We ran PET-OMat-S in UPET on 10 films with (110) faces that contain nitrogen. What came out is the mean nearest-neighbour distance and surface energy you see in the table.

| crystal | crystal structure | film | mean nearest-neighbour distance (Å) | surface energy (J/m²) |
|---|---|---|---|---|
| Y2ScInN4(110) | P4mm | 4.7 Å | 2.23 | 0.8 |
| ScInN2(110) | P4/mmm | 9.2 Å | 2.24 | 0.9 |
| YSc2N3(110) | I4/mmm | 9.3 Å | 2.22 | 1.0 |
| ZrHfN2(110) | P4/mmm | 6.8 Å | 2.24 | 1.1 |
| ZrNbCN(110) | P4/mmm | 6.7 Å | 2.22 | 1.2 |
| HfNbCN(110) | P4/mmm | 6.7 Å | 2.20 | 1.2 |
| YAl2N3(110) | Cmc2_1 | 5.0 Å | 1.91 | 1.5 |
| CrN(110) | rock salt | 8.6 Å | 1.95 | 1.5 |
| Si2N2O(110) | Cmc2_1 | 14.2 Å | 1.67 | 1.9 |
| V2N(110) | I4_1/amd | 5.6 Å | 1.90 | 2.7 |

YAl2N3(110) and V2N(110) have nearly equal mean nearest-neighbour distances, 1.91 Å and 1.90 Å. Their surface energies differ clearly, 1.5 J/m² and 2.7 J/m². Now compare the mean nearest-neighbour distance with the surface energy. A larger mean nearest-neighbour distance mostly comes with a lower surface energy. The trend isn't perfect. Compare ZrHfN2(110) with Y2ScInN4(110). Mean nearest-neighbour distance: 2.24 Å and 2.23 Å. Surface energy: 1.1 J/m² and 0.8 J/m². So ZrHfN2(110) has the larger mean nearest-neighbour distance, but its surface energy is higher.